### A comparison of lattice parameter a and density across crystals of the WC type

The following table gives calculated values of lattice parameter a and density for 13 crystals of the WC type. All values were obtained with r2SCAN in VASP.

```
crystal,a (Å),density (g/cm³)
HfTe,3.75,10.9
HfSe,3.51,11.1
GaP,3.57,4.8
NiCu,2.48,9.3
ZrTe,3.81,7.5
ZrS,3.45,5.7
HfS,3.39,10.3
TiS,3.27,4.5
CuRh,2.64,10.7
AlN,2.81,3.9
LuY,3.60,7.0
TiNb,2.91,6.5
TiC,3.04,4.6
```

- ZrTe stands at the upper end of the range, with a lattice parameter a of 3.81 Å, and NiCu at the lower end, with 2.48 Å.
- Within this set of crystals, the density does not appear to depend on the lattice parameter a in any systematic way.
- The series HfS 3.39 Å, HfSe 3.51 Å, HfTe 3.75 Å, in which one element descends its group, shows a lattice parameter a that increases throughout.
- The mean lattice parameter a is 3.55 Å among the 3 crystals that contain hafnium and 3.16 Å among those that do not.